For 6 point defects in crystals that contain gallium, the table shows maximum shift of a host atom and gap between filled and empty levels. These are results of PBEsol calculations run in VASP.

```
crystal	crystal structure	defect	max. shift of a host atom (Å)	gap between filled and empty levels (eV)
AlGa2As2P	Imm2	Al-on-Ga antisite, cell of 30 atoms	0.0	1.304
Ga5SbAs2P2	R3m	Sb-on-As antisite (site 1 of 2), cell of 30 atoms	0.2	0.000
AlGa3As2P2	R3m	As-on-P antisite (site 2 of 2), cell of 32 atoms	0.1	1.085
Ga2SbP	R3m	Ga vacancy (next to 1 P and 3 Sb), cell of 31 atoms	0.4	0.000
AlGa2In3N6	P3m1	Ga-on-In antisite (site 1 of 3), cell of 36 atoms	0.2	0.274
AlGaInN3	P3m1	N interstitial, cell of 25 atoms	0.7	0.000
```

Broadly, as the maximum shift of a host atom rises here, the gap between filled and empty levels falls. The 3 crystals that contain arsenic have a mean gap between filled and empty levels of 0.796 eV. The others average 0.091 eV.